# Calculated lattice parameter a and formation energy of crystals of space group P-6 that contain carbon

We calculated the lattice parameter a and formation energy of 12 crystals of space group P-6 that contain carbon with PBEsol, using VASP 6.6.1, and collected the results in the table.

\begin{tabular}{lrr}
\hline
crystal & a (Å) & formation energy (eV/atom) \\
\hline
HfMoCN & 5.2611 & -0.731 \\
TaVCN & 5.0592 & -0.660 \\
TaMoCN & 5.1911 & -0.544 \\
TaV4WC6 & 4.9631 & -0.159 \\
Ta2NbC3 & 5.2425 & -0.120 \\
TaNbC2 & 5.2462 & -0.113 \\
Ta2VC3 & 5.0662 & -0.054 \\
Ta3VW2C6 & 5.1640 & -0.021 \\
Ta3V2WC6 & 5.1068 & -0.019 \\
NbVC2 & 5.1414 & -0.002 \\
TaRuCN & 5.1194 & 0.029 \\
TaNb2Cr3C6 & 5.0757 & 0.099 \\
\hline
\end{tabular}

Among these crystals, TaV4WC6 has the smallest lattice parameter a (4.9631 Å) and HfMoCN the largest (5.2611 Å). Compare the formation energy and lattice parameter a columns: no clear pattern links them. Averaged over the 6 crystals that contain vanadium, the lattice parameter a is 5.0835 Å. The remaining crystals average 5.1893 Å.